### Crystals of space group P4mm that contain selenium: lattice parameter a and band gap

The table holds 6 crystals of space group P4mm that contain selenium. It lists their lattice parameter a and band gap. VASP 6.6.1 was used to compute these with TPSS. The mean atomic mass is a property of the formula. The calculations do not produce it.

```
crystal,a (Å),band gap (eV),mean atomic mass (u)
Sr2Au2SeSF2,4.11,0.4,89.8
Sr2Li2SeSF2,4.06,3.4,42.3
InAuTeSe,4.12,0.0,129.6
Sr2Cu2SeSF2,4.00,1.5,56.4
AlAuTeSe,3.97,0.0,107.6
GaAuTeSe,4.01,0.0,118.3
```

Crystals with a higher mean atomic mass mostly have a smaller band gap. This is a tendency, not a strict rule.